### Table of electronic permittivity, Debye temperature and elastic constant C44 for crystals that contain beryllium

The table lists the electronic permittivity, Debye temperature and elastic constant C44 of 9 crystals that contain beryllium, calculated with PBEsol in Quantum ESPRESSO.

```json
[
  {"crystal": "BeO (zinc blende)", "electronic relative permittivity": 3.125, "elastic Debye temperature (K)": 1238.44, "C44 (GPa)": 212.1},
  {"crystal": "MgBeCdS3 (P3m1)", "electronic relative permittivity": 5.213, "elastic Debye temperature (K)": 301.05, "C44 (GPa)": 14.0},
  {"crystal": "BeS (wurtzite)", "electronic relative permittivity": 5.401, "elastic Debye temperature (K)": 708.51, "C44 (GPa)": 54.4},
  {"crystal": "ZnBeS2 (P-4m2)", "electronic relative permittivity": 5.751, "elastic Debye temperature (K)": 476.48, "C44 (GPa)": 61.0},
  {"crystal": "Zn3BeS4 (P3m1)", "electronic relative permittivity": 5.846, "elastic Debye temperature (K)": 397.08, "C44 (GPa)": 32.0},
  {"crystal": "Be2C (antifluorite)", "electronic relative permittivity": 6.970, "elastic Debye temperature (K)": 1688.59, "C44 (GPa)": 213.1},
  {"crystal": "Be2CdN2 (P-3m1)", "electronic relative permittivity": 7.537, "elastic Debye temperature (K)": 561.61, "C44 (GPa)": 38.7},
  {"crystal": "BeTe (wurtzite)", "electronic relative permittivity": 7.571, "elastic Debye temperature (K)": 331.43, "C44 (GPa)": 33.6},
  {"crystal": "BeTe (zinc blende)", "electronic relative permittivity": 7.612, "elastic Debye temperature (K)": 333.08, "C44 (GPa)": 50.8}
]
```

At 1688.59 K, the Debye temperature of Be2C is the highest in the table. At 301.05 K, that of MgBeCdS3 is the lowest. The elastic constant C44 mostly rises with the Debye temperature: a higher Debye temperature tends to mean a higher elastic constant C44. One exception is BeS. Its Debye temperature is higher than that of ZnBeS2, 708.51 K against 476.48 K, but its elastic constant C44 is lower, 54.4 GPa against 61.0 GPa.